Here we look at 10 crystals that contain zirconium. For each one, the table gives the volume per atom and product of resistivity and mean free path as calculated with PBEsol using the unnamed code.

| crystal | volume per atom (Å³) | resistivity × mean free path (×10⁻¹⁶ Ω m²) |
|---|---|---|
| Zr3Hf (Cu3Au type) | 22.069 | 6.0 |
| MgZr3 (I4/mmm) | 21.624 | 27.2 |
| ZrMo2 (cubic Laves) | 17.791 | 11.5 |
| Zr2Ti2SiGe (P4mm) | 17.657 | 15.7 |
| ZrRu3 (Cu3Au type) | 14.956 | 5.3 |
| ZrTiN2 (R3m) | 13.326 | 13.2 |
| ZrHfCN (R3m) | 12.061 | 10.4 |
| Zr2NbN3 (P-3m1) | 11.330 | 7.0 |
| Zr2TiN3 (I4/mmm) | 11.086 | 7.5 |
| ZrTiVN3 (Imm2) | 9.929 | 7.9 |

Among these crystals, MgZr3 has the largest product of resistivity and mean free path (27.2 ×10⁻¹⁶ Ω m²). The smallest value, 5.3 ×10⁻¹⁶ Ω m², is found for ZrRu3. Within this table, knowing the volume per atom of a crystal does not help to predict its product of resistivity and mean free path in any clear way.